**Calculated ionisation energy and band gap of films that contain zinc**

For 6 films that contain zinc, the ionisation energy and band gap were calculated with RPBE. The calculations were performed with VASP, and the results are collected in the table. The crystal structures were relaxed beforehand with PBE.

```
crystal	crystal structure	film	ionisation energy (eV)	band gap (eV)
BaZnPF(100)	P4/nmm	8.3 Å	3.690	1.3
ZnCdHgTe3(010)	–	9 Å, Te at the surface	5.055	1.1
Zn2Cd2Hg2Te3Se3(010)	–	9 Å, Se at the surface	5.288	0.9
ZnO(110)	zinc blende	4.9 Å	5.697	1.5
ZnCd2Se2S(010)	Cm	8.4 Å	5.753	1.7
MgZnSeS(11-20)	P3m1	8.1 Å	6.022	2.7
```

In general, a higher ionisation energy is accompanied by a larger band gap. An exception to this trend is Zn2Cd2Hg2Te3Se3(010): its ionisation energy is higher than that of BaZnPF(100) (5.288 eV vs 3.690 eV), yet its band gap is smaller (0.9 eV vs 1.3 eV). The largest band gap in the table is found for MgZnSeS(11-20), at 2.7 eV, and the smallest for Zn2Cd2Hg2Te3Se3(010), at 0.9 eV. A mean band gap of 1.2 eV is obtained for the 3 crystals that contain cadmium, compared with 1.8 eV for the rest.